We calculated the density and mean nearest-neighbour distance of 10 crystals that contain carbon with r2SCAN in VASP 6.6.1. The table collects the results.

| crystal | density (g/cm³) | mean nearest-neighbour distance (Å) |
|---|---|---|
| HfNbC2 (P-6m2) | 10.4 | 2.26 |
| Ta3AlC4 (C2/m) | 11.9 | 2.18 |
| Al3GaC3 (Pm) | 3.8 | 1.97 |
| Ti2SnC (P6_3/mmc) | 6.3 | 2.34 |
| HfTa2MoC4 (Pmm2) | 12.6 | 2.22 |
| Si2GeC5 (Cm) | 4.1 | 1.74 |
| Zn2C (P4_2/mnm) | 6.3 | 2.02 |
| LiC (Immm) | 1.4 | 1.73 |
| Zr2InC (P6_3/mmc) | 7.0 | 2.52 |
| Si2SnCO8 (C2) | 3.6 | 1.55 |

The mean nearest-neighbour distance ranges from 1.55 Å for Si2SnCO8 to 2.52 Å for Zr2InC. The crystals with a larger mean nearest-neighbour distance mostly also have a higher density. Compared with Ta3AlC4, Ti2SnC has the larger mean nearest-neighbour distance (2.34 Å against 2.18 Å), yet its density is lower, at 6.3 g/cm³ against 11.9 g/cm³.